This table holds minimum optical phonon frequency and formation energy of 7 crystals of space group P3m1. Each value is a PBEsol result from VASP.

\begin{tabular}{lrr}
\hline
crystal & min. optical phonon at Γ (cm⁻¹) & formation energy (eV/atom) \\
\hline
B2AsN & 173.48 & 0.08 \\
ZrHfSO & 133.93 & -1.99 \\
Al2InBN4 & 85.69 & -0.72 \\
BaSrHgAs2 & 56.28 & -0.80 \\
Ga3InSb4 & 28.17 & -0.08 \\
CaZnHgTe3 & 10.88 & -0.56 \\
HfHgCO & -36.42 & -0.59 \\
\hline
\end{tabular}

The minimum optical phonon frequency ranges from -36.42 cm⁻¹ for HfHgCO to 173.48 cm⁻¹ for B2AsN. Sorting by minimum optical phonon frequency does not bring out any clear order in formation energy. Of the crystals listed, 3 contain mercury. For them the minimum optical phonon frequency averages 10.25 cm⁻¹. The remaining crystals average 105.32 cm⁻¹.

Any negative value among the phonon frequencies stands for an imaginary frequency. The structure is then not stable in this form.